### The minimum optical phonon frequency and formation energy of crystals that contain oxygen

The table lists the minimum optical phonon frequency and formation energy of 18 crystals that contain oxygen. All values were calculated with SevenNet-l3i5 in SevenNet.

```
crystal              min. optical phonon at Γ (cm⁻¹)  formation energy (eV/atom)
Na6SiO (P-6m2)                                  −206                      −0.185
InCuO (C2/m)                                     −88                      −0.486
AuBiO3 (Ama2)                                     47                      −0.687
KBiO3 (R-3c)                                      43                      −1.086
Ti6NO (P-31c)                                    101                      −1.186
Na4I2O (I4/mmm)                                   52                      −1.344
TaAlGe2O6 (Fm-3m)                               −262                      −1.894
TaSbO5 (I4mm)                                   −135                      −1.909
Ba2NbInO6 (P4/mmm)                              −221                      −2.501
BaTi2SnO6 (P4/mmm)                              −231                      −2.631
Lu2YScO6 (P4/mmm)                               −286                      −2.661
ScAl2InO6 (Imm2)                                 −46                      −2.690
Sc2TeO2 (I4/mmm)                                 −45                      −2.739
CaTaO3 (I4/mcm)                                 −128                      −2.815
BaSr2Zr3O9 (P-3m1)                              −128                      −3.203
Y5ScTa2O14 (C2/m)                               −184                      −3.321
Sr2CaHf3O9 (P4/mmm)                             −127                      −3.328
Zr3HfO8 (P1)                                     102                      −3.399
```

The formation energy and the minimum optical phonon frequency are not related in any clear way here. If only the 3 crystals that contain barium are taken, the mean minimum optical phonon frequency is −193 cm⁻¹. For the others, the mean is −77 cm⁻¹.

Compare Lu2YScO6 and ScAl2InO6. Their formation energy is close (−2.661 eV/atom, −2.690 eV/atom). Their minimum optical phonon frequency clearly differs (−286 cm⁻¹, −46 cm⁻¹). Of all entries, the minimum optical phonon frequency of Zr3HfO8 is highest (102 cm⁻¹). That of Lu2YScO6 is lowest (−286 cm⁻¹). By convention, an imaginary phonon frequency is written here as a negative number. Any structure with such a frequency is taken to be unstable in this form.